Computed mean nearest-neighbour distance and minimum direct gap for films with (110) faces

The mean nearest-neighbour distance and minimum direct gap of the 19 films with (110) faces in the following table are calculated values, obtained with PBEsol as implemented in the unnamed code.

```
crystal           crystal structure                     film  mean nearest-neighbour distance (Å)  minimum direct gap (eV)
GeO2(110)                    C222_1                   13.2 Å                                1.721                     0.69
ZrTiO4(110)                    C2/m                    7.4 Å                                1.866                     3.38
KNaSe(110)             half-Heusler                   12.9 Å                                3.033                     1.94
HfCu2Se3(110)                  C2/m                   11.2 Å                                2.390                     0.80
BeSnP2(110)                       –   10 Å, P at the surface                                2.232                     0.70
AlP(110)                zinc blende                   17.4 Å                                2.351                     1.46
CdPb4Te5(110)                  I4/m                    7.1 Å                                2.934                     0.92
ZnTe(110)               zinc blende                    8.6 Å                                2.583                     1.85
Al3P2N(110)                       –   12 Å, N at the surface                                2.139                     0.55
ThCl4(110)                 I4_1/amd                   17.9 Å                                2.686                     3.71
K2O(110)               antifluorite                    6.7 Å                                2.662                     1.15
CuI(110)                zinc blende                   14.8 Å                                2.536                     1.49
GaAlN2(110)                  P4/mmm                   12.4 Å                                2.049                     1.58
Ba3ZnN2O(110)                P4/mmm                   11.5 Å                                2.240                     0.36
Be5Sn5Sb4P6(110)                  –  10 Å, Sb at the surface                                2.278                     0.59
AlInP2(110)                  Pmc2_1                   10.4 Å                                2.377                     1.50
Ba2Sn3O8(110)                  C2/m                    5.7 Å                                2.112                     2.20
LiCl(110)                 rock salt                    8.9 Å                                2.428                     5.06
Cs2PtI2Br4(110)                   –    8 Å, I at the surface                                2.773                     0.91
```

Within this set, knowing the mean nearest-neighbour distance of a crystal says little about its minimum direct gap.